# Crystals of space group R-3m that contain arsenic and their elastic constant C44, elastic constant C33 and elastic constant C11

The table below lists elastic constant C44, elastic constant C33 and elastic constant C11 for 11 crystals of space group R-3m that contain arsenic, all calculated with MACE-MPA-0 in MACE 0.3.16.

```
crystal	C44 (GPa)	C33 (GPa)	C11 (GPa)
Hg2AsBr	4.8	51.6	54.6
Cd2AsI	4.4	59.7	59.7
Mg6Sb3As	15.1	83.2	61.7
LiAsO2	22.4	104.7	124.1
Lu2BiAs	52.1	107.8	104.2
Sc2AsSe	63.7	119.0	137.5
CoAgAs4	2.3	119.8	117.7
Sc2AsS	77.2	142.4	162.3
Sc2AsO	63.2	155.7	89.9
Hf5As4C	101.1	195.7	248.8
Hf2InFe4As	45.5	249.1	214.0
```

In most cases, a crystal whose elastic constant C33 is higher also has a higher elastic constant C11. Compared with LiAsO2, Sc2AsO has a higher elastic constant C33, 155.7 GPa against 104.7 GPa. Even so, its elastic constant C11 of 89.9 GPa is lower than that of LiAsO2, 124.1 GPa.